This table holds calculated density and volume per atom for 15 crystals that contain aluminium. I ran the calculations in VASP at the PBE level. The column with the mean atomic mass is taken from the formula, not from the calculations.

```
crystal	density (g/cm³)	volume per atom (Å³)	mean atomic mass (u)
AlH (C2/m)	2.1	11.24	13.99
Al4C (P1)	2.8	14.43	23.99
Al3Os (I4/mmm)	7.8	14.52	67.79
Al6O (P1)	2.8	14.92	25.41
Al2HCl (R-3m)	2.5	15.19	22.61
Al4W5Mo7 (Cm)	11.3	15.67	106.17
TaAl2F (R-3m)	6.7	15.83	63.48
AlIr (rock salt)	11.3	16.11	109.60
Y3AlN4 (P-43m)	4.5	16.18	43.72
Al2BAs2 (P4mm)	4.1	17.53	42.92
Al5P2 (Cmmm)	2.5	18.41	28.12
Li4LuAl2 (F-43m)	3.2	19.26	36.67
AlGa3Sb2 (P3m1)	5.6	23.64	79.95
Ga3AlAs4 (P1)	4.7	23.72	66.98
AlIn3Sb4 (P-4m2)	5.1	34.79	107.31
```

I find that a higher density usually goes with a higher mean atomic mass here. One deviation concerns Al3Os and AlIn3Sb4: with 7.8 g/cm³ against 5.1 g/cm³, Al3Os has the higher density, yet its mean atomic mass, 67.79 u, is lower than the 107.31 u of AlIn3Sb4. The volume per atom explains the result. For AlIn3Sb4 it is 34.79 Å³, for Al3Os only 14.52 Å³, and this outweighs the heavier atoms of AlIn3Sb4, so AlIn3Sb4 is the less dense of the two.